## Results for elemental crystals: Fermi velocity and density of states near the Fermi level

We calculated the Fermi velocity and density of states near the Fermi level of 12 elemental crystals with PBEsol. The runs were done in PySCF. The table below collects the results. We used structures relaxed previously with r2SCAN.

```
crystal  structure  mean Fermi velocity (×10⁵ m/s)  DOS within 0.2 eV of the Fermi level (states/eV per atom)
Mo             bcc                           7.971                                                       0.62
Mo             hcp                           5.239                                                       1.25
Pt             fcc                           4.279                                                       1.84
Ta             hcp                           4.769                                                       1.27
Pb             bcc                          13.554                                                       0.58
In             hcp                          13.473                                                       0.46
Pt            R-3m                           3.518                                                       1.85
Sn             fcc                          15.050                                                       0.53
Al             fcc                          15.030                                                       0.38
Ru             hcp                           7.037                                                       0.73
Sn             hcp                          12.504                                                       0.52
Pt        P6_3/mmc                           3.356                                                       1.77
```

Crystals with a higher density of states near the Fermi level tend to have a lower Fermi velocity. The trend is not strict. Pb and Sn (hcp) run against this trend. Pb has the higher density of states near the Fermi level (0.58 states/eV per atom against 0.52 states/eV per atom). Yet its Fermi velocity is higher (13.554 ×10⁵ m/s against 12.504 ×10⁵ m/s).